# Crystals that contain rubidium, with calculated product of resistivity and mean free path and volume per atom

Calculations with PBEsol in VASP 6.6.1 gave the product of resistivity and mean free path and volume per atom of 6 crystals that contain rubidium, which are collected in the table. The mean atomic mass requires no calculation of the kind described here. It is fixed by the formula.

\begin{tabular}{lrrrr}
\hline
crystal & structure & mean atomic mass (u) & resistivity × mean free path (×10⁻¹⁶ Ω m²) & volume per atom (Å³) \\
\hline
RbW & CsCl type & 135 & 8.30 & 23.9 \\
RbW3 & Fm-3m & 159 & 10.75 & 17.9 \\
RbO2 & I4/mmm & 39 & 13.45 & 18.8 \\
RbBi & P4/mmm & 147 & 17.17 & 35.3 \\
RbSe2 & I4/mmm & 81 & 20.04 & 32.7 \\
RbNa & CsCl type & 54 & 28.69 & 58.5 \\
\hline
\end{tabular}

The largest product of resistivity and mean free path in the table is that of RbNa, at 28.69 ×10⁻¹⁶ Ω m², and the smallest is that of RbW, at 8.30 ×10⁻¹⁶ Ω m². The data show that a larger volume per atom is usually found alongside a larger product of resistivity and mean free path. Against the tendency, RbW3 shows a larger product of resistivity and mean free path than RbW (10.75 ×10⁻¹⁶ Ω m² against 8.30 ×10⁻¹⁶ Ω m²) together with a smaller volume per atom (17.9 Å³ against 23.9 Å³).